This table gives calculated volume per atom and shear modulus for 20 crystals that contain indium. The method is SevenNet-l3i5, and the program is SevenNet.

```json
[
  {"crystal": "AlIn4Sb5", "structure": "R3m", "volume per atom (Å³)": 35.27, "shear modulus (GPa)": 13.06},
  {"crystal": "In2AsN", "structure": "P-4m2", "volume per atom (Å³)": 21.54, "shear modulus (GPa)": 20.55},
  {"crystal": "In3AsP2", "structure": "I-4m2", "volume per atom (Å³)": 27.46, "shear modulus (GPa)": 29.43},
  {"crystal": "Zn2AlInO5", "structure": "P6_3/mmc", "volume per atom (Å³)": 11.85, "shear modulus (GPa)": 52.45},
  {"crystal": "In5As4P", "structure": "Cm", "volume per atom (Å³)": 29.02, "shear modulus (GPa)": 23.44},
  {"crystal": "Al5InSb2As4", "structure": "C222", "volume per atom (Å³)": 26.94, "shear modulus (GPa)": 24.38},
  {"crystal": "GaInSb2", "structure": "C222", "volume per atom (Å³)": 26.25, "shear modulus (GPa)": 16.22},
  {"crystal": "Ga3In2Sb5", "structure": "R3m", "volume per atom (Å³)": 32.66, "shear modulus (GPa)": 14.97},
  {"crystal": "AlGa2InO6", "structure": "Pm", "volume per atom (Å³)": 11.48, "shear modulus (GPa)": 52.06},
  {"crystal": "AlGa2In2As5", "structure": "Cm", "volume per atom (Å³)": 26.00, "shear modulus (GPa)": 26.75},
  {"crystal": "Y2InCu", "structure": "P4/mmm", "volume per atom (Å³)": 24.49, "shear modulus (GPa)": 22.20},
  {"crystal": "In2O3", "structure": "R-3c", "volume per atom (Å³)": 13.27, "shear modulus (GPa)": 57.74},
  {"crystal": "GaIn5Sb2As3P", "structure": "Cm", "volume per atom (Å³)": 30.15, "shear modulus (GPa)": 20.32},
  {"crystal": "Ga3InO6", "structure": "R3", "volume per atom (Å³)": 10.81, "shear modulus (GPa)": 73.16},
  {"crystal": "Sc4In3N7", "structure": "C2/m", "volume per atom (Å³)": 12.22, "shear modulus (GPa)": 100.44},
  {"crystal": "AlInHgTe2Se2", "structure": "C2", "volume per atom (Å³)": 32.11, "shear modulus (GPa)": 13.36},
  {"crystal": "InCuAgPt", "structure": "Pmmm", "volume per atom (Å³)": 16.57, "shear modulus (GPa)": 27.14},
  {"crystal": "InBiF4", "structure": "Cmmm", "volume per atom (Å³)": 21.74, "shear modulus (GPa)": 6.47},
  {"crystal": "Cr3InN4", "structure": "Pm-3m", "volume per atom (Å³)": 10.16, "shear modulus (GPa)": 88.55},
  {"crystal": "AlInFe6C2", "structure": "Fm-3m", "volume per atom (Å³)": 11.04, "shear modulus (GPa)": 70.29}
]
```

Of all entries, Sc4In3N7 shows the highest shear modulus and InBiF4 the lowest shear modulus. In general, the shear modulus is lower where the volume per atom is larger, though not in every case. The tendency does not hold for In3AsP2 and In2AsN. The volume per atom of In3AsP2 is larger (27.46 Å³ against 21.54 Å³), but its shear modulus is higher (29.43 GPa against 20.55 GPa). Averaged over the 3 crystals that contain nitrogen, the shear modulus is 69.85 GPa. For the remaining crystals it is 31.97 GPa.